This table holds calculated mean nearest-neighbour distance and maximum zone-centre phonon frequency without LO shift for 9 crystals of space group I4/mmm that contain carbon. The calculations used PBEsol as implemented in the unnamed plane-wave code.

```
crystal   mean nearest-neighbour distance (Å)  max. phonon at Γ, no LO shift (cm⁻¹)
Pd2BC2                                  1.714                                  1541
MoC2                                    1.672                                  1276
TiNb2CN2                                2.121                                   726
Sc2AlC2                                 2.073                                   712
Ti2VC3                                  2.086                                   702
Ti3C2N                                  2.121                                   656
Hf3C2N                                  2.278                                   625
Zr3C2N                                  2.308                                   588
Ga2InC2                                 2.199                                   451
```

- The highest maximum zone-centre phonon frequency without LO shift belongs to Pd2BC2, at 1541 cm⁻¹. The lowest maximum zone-centre phonon frequency without LO shift belongs to Ga2InC2, at 451 cm⁻¹.
- In most cases, the maximum zone-centre phonon frequency without LO shift is lower where the mean nearest-neighbour distance is larger.
- TiNb2CN2 has a larger mean nearest-neighbour distance than Ti2VC3 (2.121 Å against 2.086 Å). Its maximum zone-centre phonon frequency without LO shift is nevertheless higher: 726 cm⁻¹ against 702 cm⁻¹.